Crystals of space group P-3m1: Debye temperature and elastic constant C11

This table lists Debye temperature and elastic constant C11 for 10 crystals of space group P-3m1. All values were calculated with PET-OMAD-S in UPET.

| crystal | elastic Debye temperature (K) | C11 (GPa) |
|---|---|---|
| Na2PdC2 | 329.12 | 48.20 |
| W2MoO9 | 614.63 | 382.45 |
| Y3Mg2Sn | 255.57 | 98.37 |
| V2C | 580.75 | 426.92 |
| ScNbTe2 | 328.33 | 129.88 |
| HfMoC2 | 549.76 | 435.99 |
| Hf2TiN3 | 539.11 | 428.28 |
| Al2InPt | 236.26 | 117.30 |
| LaIn2N3 | 474.01 | 297.54 |
| Sc3C2I | 504.92 | 219.56 |

The elastic constant C11 ranges from 48.20 GPa for Na2PdC2 to 435.99 GPa for HfMoC2. The elastic constants C11 mostly follow the Debye temperatures. A crystal with a higher Debye temperature usually has a higher elastic constant C11. Na2PdC2 and Al2InPt run against this tendency. The Debye temperature of Na2PdC2 is higher, at 329.12 K against 236.26 K. Yet its elastic constant C11 is lower, at 48.20 GPa against 117.30 GPa. A further case runs against the tendency. For W2MoO9, the Debye temperature is 614.63 K, and for HfMoC2 it is 549.76 K. The elastic constant C11 of W2MoO9 is lower, at 382.45 GPa compared to 435.99 GPa for HfMoC2.